Computed density of states near the Fermi level, Fermi velocity, density and mean nearest-neighbour distance of crystals that contain aluminium

For 8 crystals that contain aluminium, the table gives the density of states near the Fermi level, Fermi velocity, density and mean nearest-neighbour distance. The values come from calculations with PBE, carried out in CP2K.

```
crystal  structure  DOS within 0.2 eV of the Fermi level (states/eV per atom)  mean Fermi velocity (×10⁵ m/s)  density (g/cm³)  mean nearest-neighbour distance (Å)
NbAl2       P6/mmm                                                        0.6                             4.2              4.9                               2.6711
Al3Ni         R-3m                                                        0.3                             6.6              4.0                               2.5525
Al2Ni       I4/mmm                                                        0.3                             8.0              4.6                               2.5488
AlNiCuW       P4mm                                                        0.5                             4.4             10.5                               2.5425
AlCoIrW       P4mm                                                        0.4                             4.5             14.4                               2.5412
Al2CoCu       P2/m                                                        0.6                             4.1              5.7                               2.5392
AlAuSe2       P3m1                                                        0.2                             2.8              6.0                               2.4747
TiAlWC         R3m                                                        0.6                             3.3              8.2                               2.2793
```

- Where the Fermi velocity is higher, the mean nearest-neighbour distance is usually larger too.
- Compare Al2Ni with NbAl2. The Fermi velocity is 8.0 ×10⁵ m/s for Al2Ni and 4.2 ×10⁵ m/s for NbAl2. The mean nearest-neighbour distance, however, is 2.5488 Å for Al2Ni and 2.6711 Å for NbAl2, so it is smaller for Al2Ni.
- At 2.6711 Å, the mean nearest-neighbour distance of NbAl2 is the largest in the table. At the other end stands TiAlWC, with 2.2793 Å.